A table of calculated mean nearest-neighbour distance, density and band gap for crystals of space group P-4m2

The table lists the mean nearest-neighbour distance, density and band gap of 10 crystals of space group P-4m2, calculated with PBE+D3(BJ) in VASP 6.6.1. The column for mean atomic mass followed from the composition alone and did not depend on the calculations.

| crystal | mean atomic mass (u) | mean nearest-neighbour distance (Å) | density (g/cm³) | band gap (eV) |
|---|---|---|---|---|
| CuBiTe2 | 131.93 | 2.93 | 7.5 | 0.00 |
| GaInN2 | 53.14 | 2.02 | 6.5 | 0.27 |
| In3CuAs2Se2 | 89.47 | 2.56 | 5.6 | 0.00 |
| GaInSb2 | 107.02 | 2.72 | 5.6 | 0.00 |
| GaInAs2 | 83.60 | 2.52 | 5.4 | 0.00 |
| LiGaI4 | 97.38 | 2.70 | 4.8 | 0.00 |
| CdHgCl4 | 75.80 | 2.54 | 4.8 | 1.89 |
| GaInP2 | 61.62 | 2.42 | 4.5 | 0.95 |
| AlBAs2 | 46.91 | 2.21 | 4.3 | 0.67 |
| ZnHgCl4 | 67.96 | 2.42 | 4.3 | 2.27 |

The mean atomic mass tended to fall as the band gap rose. One deviation concerned CdHgCl4 and GaInN2. Although CdHgCl4 had the larger band gap, with 1.89 eV against 0.27 eV, its mean atomic mass (75.80 u) was higher than that of GaInN2 (53.14 u). Calculations with PBE+D3(BJ) generally give band gaps below the measured ones.